The table below lists the maximum gap near the Fermi level, change in volume per atom and distance to the site's neighbours of 10 point defects in crystals that contain oxygen. All values were calculated with PBEsol in VASP.

```
crystal    crystal structure                                                              defect  max. gap near the Fermi level (eV)  change in volume (%)  mean distance to neighbours (Å)
LiSiNO                Pca2_1                                          Mn-doped, cell of 32 atoms                                1.40                   0.9                            2.092
ScAlBi2O6                R-3                                          Sn-doped, cell of 40 atoms                                1.00                  −0.4                            2.302
ScGaCu2O4              P-3m1                                          Si-doped, cell of 32 atoms                                0.68                  −0.2                            1.859
KClO3                    R3m                                          Sr-doped, cell of 35 atoms                                4.56                  −3.3                            2.697
Si2GeSnO8               Immm                                          Ta-doped, cell of 48 atoms                                2.38                   0.2                            1.988
NaLiTa2O6                 R3                                           W-doped, cell of 40 atoms                                2.53                   0.0                            1.939
TaNbO5                Pmc2_1                                          Mo-doped, cell of 28 atoms                                2.17                  −0.9                            1.883
SiO2                  Pna2_1                                                              25% Sb                                3.27                   5.8                            1.984
NbNO                  P2_1/c                                                             12.5% C                                0.93                   0.6                            2.134
SnSiO4                  Cmmm  F-doped, +0.8% biaxial strain in the (001) plane, cell of 24 atoms                                1.43                   1.3                            1.751
```

In this table, the distance to the site's neighbours and the maximum gap near the Fermi level show no clear relation to each other. The maximum gap near the Fermi level ranges from 0.68 eV for Si-doped ScGaCu2O4 to 4.56 eV for Sr-doped KClO3.